**Density of states near the Fermi level, band gap, surface energy and work function of films with (11-20) faces that contain oxygen**

We consider 11 films with (11-20) faces that contain oxygen. Their density of states near the Fermi level, band gap, surface energy and work function were calculated at the PBEsol level with Quantum ESPRESSO and are listed in the table.

```
crystal        crystal structure   film  DOS within 0.2 eV of the Fermi level (states/eV per atom)  band gap (eV)  surface energy (J/m²)  work function (eV)
LiOsO3(11-20)                R3c  7.6 Å                                                       0.43          0.000                    1.4               5.260
LiNiSO(11-20)                R3m  6.1 Å                                                       0.54          0.000                    0.9               4.763
CoNiO2(11-20)               R-3m  7.0 Å                                                       0.71          0.000                    1.5               4.542
LiFeO2(11-20)               R-3m  8.4 Å                                                       0.51          0.000                    1.3               4.290
V2CO(11-20)                 R-3m  4.4 Å                                                       0.84          0.000                    2.7               4.062
TiAlO3(11-20)                R3c  5.0 Å                                                       0.29          0.000                    1.4               3.666
TiCuO2(11-20)               R-3m  8.7 Å                                                       0.51          0.000                    1.2               3.319
LiMoO2(11-20)               R-3m  8.3 Å                                                       0.32          0.000                    1.8               3.270
NaMoSO(11-20)                R3m  6.1 Å                                                       0.24          0.000                    0.4               3.100
LiVO2(11-20)                R-3m  4.1 Å                                                       0.23          0.000                    1.5               3.087
NaMoO2(11-20)               R-3m  7.1 Å                                                       0.24          0.000                    1.3               2.478
```

The values of the surface energy span a range between NaMoSO(11-20), at 0.4 J/m², and V2CO(11-20), at 2.7 J/m². The surface energy does not follow the density of states near the Fermi level in any evident way here.